Using UPET 0.3.1 and PET-OMAD-S, we calculated the formation energy, density and Young's modulus for 15 crystals of two elements, and the table shows the results. One property here is not a result of the calculations at all: the mean atomic mass follows from the formula alone.

| crystal | structure | formation energy (eV/atom) | mean atomic mass (u) | density (g/cm³) | Young's modulus (GPa) |
|---|---|---|---|---|---|
| Rh3Ru | Cu3Au type | 0.0467 | 102 | 12.66 | 462 |
| Ge3N4 | Fd-3m | -0.1514 | 39 | 6.54 | 380 |
| VW3 | Cmmm | -0.0413 | 151 | 16.59 | 276 |
| Pt3Ir | Cu3Au type | 0.0633 | 194 | 21.86 | 269 |
| TiS | WC type | -1.6588 | 40 | 4.64 | 262 |
| TiW4 | I4/m | -0.0716 | 157 | 16.65 | 247 |
| NbMo3 | P4/mmm | -0.0718 | 95 | 10.00 | 218 |
| V3Ge | Pm-3n | -0.3820 | 56 | 7.20 | 186 |
| Ru3Si2 | P-3m1 | -0.3561 | 72 | 8.71 | 186 |
| SnP | rock salt | -0.0740 | 75 | 5.94 | 110 |
| SiGe2 | C2/m | 0.0081 | 58 | 4.42 | 108 |
| Ge7C | P3m1 | 0.3192 | 65 | 5.42 | 108 |
| MgZn2 | cubic Laves | -0.1394 | 52 | 5.40 | 89 |
| In6Se7 | P2_1/m | -0.4717 | 96 | 6.27 | 44 |
| LiI | wurtzite | -1.3328 | 67 | 3.50 | 10 |

Of all the crystals here, Rh3Ru has the highest Young's modulus (462 GPa) and LiI the lowest (10 GPa). A higher Young's modulus mostly comes with a higher density. The trend does not hold for Ge3N4 and TiW4. With 380 GPa against 247 GPa, Ge3N4 is the one whose Young's modulus is higher, but its density is lower (6.54 g/cm³ against 16.65 g/cm³). Likewise, TiS has a higher Young's modulus than In6Se7 (262 GPa and 44 GPa respectively), yet its density is lower: 4.64 g/cm³, compared with 6.27 g/cm³ for In6Se7.